## Calculated mean nearest-neighbour distance, minimum optical phonon frequency and maximum zone-centre phonon frequency without LO shift of crystals that contain antimony

The table below lists the mean nearest-neighbour distance, minimum optical phonon frequency and maximum zone-centre phonon frequency without LO shift of 15 crystals that contain antimony, calculated with rev-vdW-DF2 in VASP 6.6.1.

```
crystal	mean nearest-neighbour distance (Å)	min. optical phonon at Γ (cm⁻¹)	max. phonon at Γ, no LO shift (cm⁻¹)
BSb (P-6m2)	2.1568	-167	714.7
B2SbN3 (P6_3/mcm)	1.5730	-140	1150.5
BSb (P6_3/mmc)	2.1574	-133	702.5
GeBi2Sb2Te7 (P-3m1)	3.0602	12	163.0
Sb8Se9 (R-3m)	2.8677	18	196.8
Sb4Se3 (R-3m)	2.8864	33	186.9
SiPbSbAs (R3m)	2.5317	37	414.6
Al2TlSbC (P4mm)	2.3003	40	635.0
SiPbSbP (R3m)	2.4506	42	496.1
BiSbTe3 (R3m)	3.0868	43	154.0
BiSbSe3 (R3m)	2.8850	47	189.3
Sb2O3 (Fd-3m)	2.0159	56	677.3
NaSbS2 (R-3m)	2.8064	71	252.7
AlGaSbP (Pmm2)	2.4791	72	387.9
SbP5 (Cm)	2.3071	85	427.9
```

Compare the maximum zone-centre phonon frequency without LO shift and mean nearest-neighbour distance columns: a higher maximum zone-centre phonon frequency without LO shift tends to go with a smaller mean nearest-neighbour distance. One pair that goes against it is BSb (P-6m2) (maximum zone-centre phonon frequency without LO shift 714.7 cm⁻¹, mean nearest-neighbour distance 2.1568 Å) and Sb2O3 (maximum zone-centre phonon frequency without LO shift 677.3 cm⁻¹, mean nearest-neighbour distance 2.0159 Å). BSb (P-6m2) has the higher maximum zone-centre phonon frequency without LO shift, yet its mean nearest-neighbour distance is larger. The highest maximum zone-centre phonon frequency without LO shift in the table belongs to B2SbN3 (1150.5 cm⁻¹), the lowest to BiSbTe3 (154.0 cm⁻¹).

A negative value in this phonon table marks an imaginary frequency, and an imaginary frequency means the structure is unstable in this form. Whether all of these crystals can be made is beyond what such calculations show, and some are only known on paper.